**Volume per atom, Fermi velocity, lattice parameter c and formation energy for a set of crystals of the NiAs type**

In the table below, 13 crystals of the NiAs type are listed together with their volume per atom, Fermi velocity, lattice parameter c and formation energy, which were calculated with PBE using GPAW.

| crystal | volume per atom (Å³) | mean Fermi velocity (×10⁵ m/s) | c (Å) | formation energy (eV/atom) |
|---|---|---|---|---|
| InSn | 29.9 | 10.050 | 6.5533 | 0.0969 |
| ZnTe | 24.0 | 5.050 | 6.6823 | −0.1541 |
| SiSn | 22.8 | 9.452 | 7.1148 | 0.3903 |
| RhBi | 21.7 | 6.018 | 5.7317 | −0.1690 |
| TiTe | 21.2 | 2.050 | 7.2756 | −0.6155 |
| ZrAs | 20.9 | 4.177 | 6.6535 | −1.1048 |
| GaGe | 20.4 | 11.163 | 5.7394 | 0.1624 |
| CrSb | 20.4 | 4.661 | 5.8574 | 0.0965 |
| HfSi | 20.2 | 4.734 | 6.6563 | −0.4416 |
| CrAs | 16.2 | 4.211 | 5.6289 | −0.1732 |
| TaP | 15.9 | 3.714 | 6.7386 | −0.8757 |
| BAs | 12.6 | 11.164 | 5.4350 | 0.9752 |
| CrP | 12.3 | 3.398 | 5.9967 | −0.5151 |

Crystals with a higher formation energy mostly have a higher Fermi velocity as well. TiTe and ZrAs run against this tendency. Although TiTe has the higher formation energy (−0.6155 eV/atom, compared with −1.1048 eV/atom for ZrAs), its Fermi velocity of 2.050 ×10⁵ m/s is lower than the 4.177 ×10⁵ m/s of ZrAs. The lowest formation energy is obtained for ZrAs, with −1.1048 eV/atom, and the highest for BAs, with 0.9752 eV/atom. Although the formation energy of InSn (0.0969 eV/atom) is close to that of CrSb (0.0965 eV/atom), their Fermi velocity differs clearly: 10.050 ×10⁵ m/s against 4.661 ×10⁵ m/s.